### Computed work function and density of states near the Fermi level of films that contain titanium

Using CP2K at the rev-vdW-DF2 level, we obtain the work function and density of states near the Fermi level of 8 films that contain titanium, listed in the table. A relaxation with PBEsol precedes these calculations and fixes the structures.

| crystal | crystal structure | film | work function (eV) | DOS within 0.2 eV of the Fermi level (states/eV per atom) |
|---|---|---|---|---|
| TiO(100) | C2/m | 9.7 Å | 2.881 | 0.5 |
| Ti2BC(100) | P2_1/m | 8.7 Å | 3.460 | 0.4 |
| Ti3AlN4(11-20) | P3m1 | 4.8 Å | 3.584 | 0.3 |
| Hf2TiN3(001) | Immm | 18.7 Å | 3.788 | 0.5 |
| TiAl2Cu(110) | P4/mmm | 6.0 Å | 4.440 | 0.8 |
| Ti2CN(10-10) | R-3m | 4.3 Å | 4.518 | 0.8 |
| Ti2ZnPd(110) | P4/mmm | 9.0 Å | 4.751 | 1.5 |
| Ti2FeOs(110) | – | 8 Å, Os at the surface | 5.067 | 0.8 |

In most cases a larger work function comes with a higher density of states near the Fermi level. Ti3AlN4(11-20) departs from this tendency. Its work function is larger than that of TiO(100) (3.584 eV against 2.881 eV), but its density of states near the Fermi level is lower (0.3 states/eV per atom against 0.5 states/eV per atom). The largest value of the density of states near the Fermi level belongs to Ti2ZnPd(110) (1.5 states/eV per atom) and the smallest to Ti3AlN4(11-20) (0.3 states/eV per atom).